Crystals of space group P-3m1 that contain phosphorus: lattice parameter a and bulk modulus from calculation

For 10 crystals of space group P-3m1 that contain phosphorus, the lattice parameter a and bulk modulus were computed with SevenNet-0 in SevenNet, and the results appear in the table.

```
crystal,a (Å),bulk modulus (GPa)
Hf2PC,3.3610,164.91
CoNiAsP,3.4843,167.01
Mg3P2,4.1416,67.45
Nb4BP2C,3.3566,201.72
Mo4BP2C,3.2242,280.13
AlMo4P2C,3.1516,203.09
TaNb2P3,3.5120,155.02
CoNiP2,3.4225,211.93
TaNbP2,3.4024,167.24
GaMo4P2C,3.1508,238.78
```

Broadly, the crystals with the higher bulk moduli were those with the smaller lattice parameters a. The tendency did not hold for CoNiP2 and Hf2PC. Although CoNiP2 had the higher bulk modulus, 211.93 GPa against 164.91 GPa, its lattice parameter a was larger (3.4225 Å against 3.3610 Å). The lattice parameter a ranged from 3.1508 Å for GaMo4P2C to 4.1416 Å for Mg3P2.

Not all of these crystals were necessarily makeable, and calculations like these could not tell. Some existed only on paper.